### Calculated density, mean nearest-neighbour distance and basal-plane lattice thermal conductivity at 300 K of crystals that contain magnesium

We calculated the density, mean nearest-neighbour distance and basal-plane lattice thermal conductivity at 300 K of 10 crystals that contain magnesium with PET-OMAD-S+D3(BJ), using UPET, and collect the results in the table below.

| crystal | density (g/cm³) | mean nearest-neighbour distance (Å) | basal-plane lattice thermal conductivity at 300 K (W/(m K)) |
|---|---|---|---|
| CaMg2Sb2 (P-3m1) | 4.191 | 2.870 | 6 |
| Mg8Se5S3 (I4/mmm) | 3.864 | 2.626 | 8 |
| MgCdTe2 (P-4m2) | 5.005 | 2.756 | 4 |
| MgGeP2 (I-42d) | 3.094 | 2.360 | 12 |
| MgGeN2 (I-42d) | 4.494 | 1.913 | 60 |
| MgHfN2 (R-3m) | 8.869 | 2.194 | 24 |
| MgGeAs2 (I-42d) | 4.297 | 2.457 | 6 |
| MgZnO2 (P6_3mc) | 4.342 | 1.960 | 42 |
| MgZrN2 (R-3m) | 5.413 | 2.210 | 22 |
| Mg2Cd2TeS3 (R3m) | 4.141 | 2.482 | 4 |

The largest mean nearest-neighbour distance in the table belongs to CaMg2Sb2 (2.870 Å) and the smallest mean nearest-neighbour distance to MgGeN2 (1.913 Å). In general, the mean nearest-neighbour distance decreases as the basal-plane lattice thermal conductivity at 300 K increases, so that a higher basal-plane lattice thermal conductivity at 300 K mostly goes with a smaller mean nearest-neighbour distance. This trend is not without exceptions. CaMg2Sb2 has a higher basal-plane lattice thermal conductivity at 300 K than Mg2Cd2TeS3 (6 W/(m K) against 4 W/(m K)), yet its mean nearest-neighbour distance is larger (2.870 Å against 2.482 Å). Along the series MgGeN2 1.913 Å, MgGeP2 2.360 Å, MgGeAs2 2.457 Å, in which a single element is replaced by the next member down its group, the mean nearest-neighbour distance increases at every step.